**Calculated electron affinity, effective hole mass, band gap and energy above the bulk of sheets that contain hafnium**

We calculated the electron affinity, effective hole mass, band gap and energy above the bulk of 17 sheets that contain hafnium with PBE+D3(BJ) in GPAW. The table collects the results.

\begin{tabular}{lrrrrr}
\hline
crystal & form & electron affinity (eV) & hole mass (mₑ) & band gap (eV) & energy above the bulk (J/m²) \\
\hline
HfS2 & 3 layers & 5.2 & 0.26 & 1.1 & 0.41 \\
Hf2SnS6 & single layer & 5.4 & 0.41 & 1.1 & 0.35 \\
ZrHf2S6 & 2 layers & 5.3 & 0.26 & 1.1 & 0.41 \\
HfS3 & 2 layers & 4.9 & 0.48 & 1.0 & 0.41 \\
Hf2SeS3 & single layer & 5.1 & 0.22 & 0.8 & 0.39 \\
ZrHf3Se3S5 & single layer & 5.2 & 0.20 & 0.6 & 0.41 \\
ZrHf2TiS8 & single layer & 5.6 & 0.23 & 0.6 & 0.42 \\
Zr2Hf2Se3S5 & single layer & 5.2 & 0.20 & 0.6 & 0.41 \\
Hf4TiS10 & 2 layers & 5.6 & 0.24 & 0.6 & 0.44 \\
ZrHfTiS6 & 2 layers & 5.6 & 0.23 & 0.6 & 0.45 \\
ZrHf2Ti2S10 & single layer & 5.5 & 0.21 & 0.6 & 0.44 \\
Hf4Se5S3 & 2 layers & 5.1 & 0.19 & 0.5 & 0.45 \\
Hf2TiS6 & 2 layers & 5.6 & 0.22 & 0.5 & 0.44 \\
HfTiS4 & single layer & 5.6 & 0.19 & 0.4 & 0.45 \\
ZrHf4Se10 & 2 layers & 5.1 & 0.18 & 0.4 & 0.46 \\
Hf2SnSe3S3 & 2 layers & 5.5 & 0.23 & 0.3 & 0.38 \\
Hf3TeSe5 & single layer & 4.9 & 0.16 & 0.3 & 0.42 \\
\hline
\end{tabular}

The crystals with a larger band gap mostly also have a larger effective hole mass. Compared with Hf2SnSe3S3, ZrHf3Se3S5 has the larger band gap (0.6 eV against 0.3 eV), yet its effective hole mass is smaller, at 0.20 mₑ against 0.23 mₑ. The same holds for Hf2SeS3 and Hf4TiS10: although the band gap of Hf2SeS3 (0.8 eV) is larger than that of Hf4TiS10 (0.6 eV), the effective hole mass of Hf2SeS3 (0.22 mₑ) is smaller than that of Hf4TiS10 (0.24 mₑ). Among these crystals, HfS3 has the largest effective hole mass, at 0.48 mₑ, and Hf3TeSe5 the smallest effective hole mass, at 0.16 mₑ. The 7 crystals that contain selenium have a mean effective hole mass of 0.20 mₑ, the others one of 0.27 mₑ.